### Electron affinity, minimum direct gap and ionisation energy of films with (11-20) faces that contain arsenic

For 21 films with (11-20) faces that contain arsenic, the table gives the electron affinity, minimum direct gap and ionisation energy, as calculated with HSE06 in VASP. All structures were first relaxed with PBEsol.

```
crystal            crystal structure    film  electron affinity (eV)  minimum direct gap (eV)  ionisation energy (eV)
Al4AsP3(11-20)                   R3m   9.8 Å                   4.495                     1.83                    6.05
Al3AsP2(11-20)                  P3m1   5.9 Å                   4.979                     1.08                    5.96
AlInAsP(11-20)                  P3m1   6.1 Å                   4.165                     2.09                    5.89
AlInAs2(11-20)                   R3m   4.2 Å                   3.398                     2.58                    5.80
AlGa2As3(11-20)                 P3m1   4.0 Å                   3.417                     2.51                    5.78
GaIn2As2P(11-20)                P3m1   4.2 Å                   3.319                     2.50                    5.63
Ga3SbAsP(11-20)                 P3m1   4.1 Å                   3.467                     2.35                    5.60
GaAs(11-20)                 wurtzite  10.0 Å                   3.619                     2.13                    5.51
Al2GaSbAs2(11-20)               P3m1   6.2 Å                   4.788                     0.80                    5.51
Ga2InAs2P(11-20)                P3m1   8.1 Å                   3.718                     2.06                    5.49
Al2SbAs(11-20)                   R3m   8.4 Å                   4.018                     1.87                    5.48
Al3Sb2As(11-20)                 P3m1  10.6 Å                   4.278                     1.38                    5.40
AlIn2SbAs2(11-20)               P3m1   8.6 Å                   3.728                     1.71                    5.33
CaCdAsBr(11-20)                P-6m2   4.8 Å                   2.576                     2.74                    5.32
GaInAs2(11-20)                   R3m   8.3 Å                   3.596                     1.72                    5.31
In2SbAs(11-20)                  P3m1   8.9 Å                   3.690                     1.57                    5.26
AlGaSbAs(11-20)                  R3m  12.6 Å                   3.900                     1.35                    5.22
Ga2InSb2As(11-20)               P3m1   8.6 Å                   3.705                     1.58                    5.06
Mg2AsCl(11-20)                   R3m   6.5 Å                   3.711                     1.32                    5.03
Al2BiAs(11-20)                  P3m1   6.4 Å                   4.259                     1.11                    5.02
B3BiSbAs(11-20)                 P3m1   7.3 Å                   4.129                     1.28                    5.01
```

In most cases, the crystal with the larger minimum direct gap has the smaller electron affinity. Counterexample: Al4AsP3(11-20) and Mg2AsCl(11-20). Minimum direct gap: 1.83 eV and 1.32 eV. Electron affinity: 4.495 eV and 3.711 eV. So Al4AsP3(11-20) has the larger minimum direct gap and yet the larger electron affinity. A further counterexample is AlInAsP(11-20) compared with In2SbAs(11-20). Its minimum direct gap is larger (2.09 eV against 1.57 eV), and its electron affinity is nevertheless larger (4.165 eV against 3.690 eV). The minimum direct gap is largest for CaCdAsBr(11-20) (2.74 eV) and smallest for Al2GaSbAs2(11-20) (0.80 eV).